The following table gives density of states near the Fermi level and phonon-limited resistivity at 300 K for each of 14 crystals that contain aluminium, as calculated at the r2SCAN level in the unnamed plane-wave code.

| crystal | structure | DOS within 0.2 eV of the Fermi level (states/eV per atom) | resistivity from phonons at 300 K (μΩ cm) |
|---|---|---|---|
| Ta4Al3 | P6/mmm | 0.727 | 52.81 |
| BaAlGa | P-6m2 | 0.580 | 74.98 |
| TiAlAg2 | P4mm | 0.552 | 16.59 |
| AlCuWMo | F-43m | 0.488 | 14.00 |
| TiAl | I4_1/amd | 0.481 | 26.06 |
| Ti2Al2Cu2PdPt | P-4m2 | 0.438 | 78.73 |
| Al3NiIrRu | P3m1 | 0.424 | 8.66 |
| TiTaAlC | P6_3mc | 0.325 | 15.56 |
| ZrTa3Al2C2 | P3m1 | 0.323 | 21.84 |
| Al2Pd | P-62m | 0.313 | 22.22 |
| Al3Ag | Pmmm | 0.308 | 5.58 |
| NbAl5Rh4 | P4/mmm | 0.288 | 11.75 |
| AlNi5As | P4/mmm | 0.190 | 11.73 |
| Al3NiPt | P3m1 | 0.190 | 5.68 |

- When the crystals are compared pairwise, the one with the higher phonon-limited resistivity at 300 K mostly has the higher density of states near the Fermi level too.
- An exception is found in Al2Pd and AlCuWMo. The phonon-limited resistivity at 300 K is 22.22 μΩ cm for Al2Pd and 14.00 μΩ cm for AlCuWMo, so Al2Pd has the higher phonon-limited resistivity at 300 K, while its density of states near the Fermi level, 0.313 states/eV per atom, is lower than that of AlCuWMo, 0.488 states/eV per atom.
- The same kind of deviation is seen between Ti2Al2Cu2PdPt and TiAlAg2. The phonon-limited resistivity at 300 K of Ti2Al2Cu2PdPt is higher than that of TiAlAg2 (78.73 μΩ cm and 16.59 μΩ cm), and yet the density of states near the Fermi level of Ti2Al2Cu2PdPt is lower, at 0.438 states/eV per atom against 0.552 states/eV per atom.